In the table, 18 crystals that contain tin are given with their density of states near the Fermi level and mean nearest-neighbour distance, which were obtained from PBEsol calculations in the unnamed plane-wave code.

```
crystal                DOS within 0.2 eV of the Fermi level (states/eV per atom)  mean nearest-neighbour distance (Å)
SnBi (Cmce)                                                                 0.53                                 3.19
InAu6Sn (Fm-3m)                                                             0.33                                 2.95
AuSn2 (fluorite)                                                            0.53                                 2.89
Ag3Au3Sn2 (R-3m)                                                            0.25                                 2.85
In2Au2SnSb (R3m)                                                            0.34                                 2.85
InAuSn (I4/mmm)                                                             0.44                                 2.84
CuAg3Au2Sn2 (Amm2)                                                          0.27                                 2.84
MgAu2Sn2Pb (R3m)                                                            0.42                                 2.80
CoAu2Pd3Sn2 (Pmm2)                                                          0.69                                 2.78
SnP (rock salt)                                                             0.32                                 2.76
Sn4S5 (I4/m)                                                                0.41                                 2.69
InNiSn (half-Heusler)                                                       0.37                                 2.66
Cu4AuSn (C2)                                                                0.26                                 2.61
ZrNi2Sn (P6_3/mmc)                                                          0.68                                 2.60
Ge3Sn (P3m1)                                                                0.09                                 2.52
Si2GeSn (P-6m2)                                                             0.14                                 2.45
Si3Ge4Sn (Cm)                                                               0.06                                 2.43
Ti6AlSnC2 (Fm-3m)                                                           0.70                                 2.26
```

The highest density of states near the Fermi level in the table is found for Ti6AlSnC2 (0.70 states/eV per atom), the lowest for Si3Ge4Sn (0.06 states/eV per atom). The density of states near the Fermi level cannot be told from the mean nearest-neighbour distance here, since no clear relation between the two is found. A nearly equal mean nearest-neighbour distance (2.80 Å and 2.78 Å) does not imply a similar density of states near the Fermi level, as is seen for MgAu2Sn2Pb and CoAu2Pd3Sn2, with 0.42 states/eV per atom and 0.69 states/eV per atom.

Not all of these crystals are necessarily possible to make. Calculations of this kind cannot show this, and some of the crystals exist only on paper.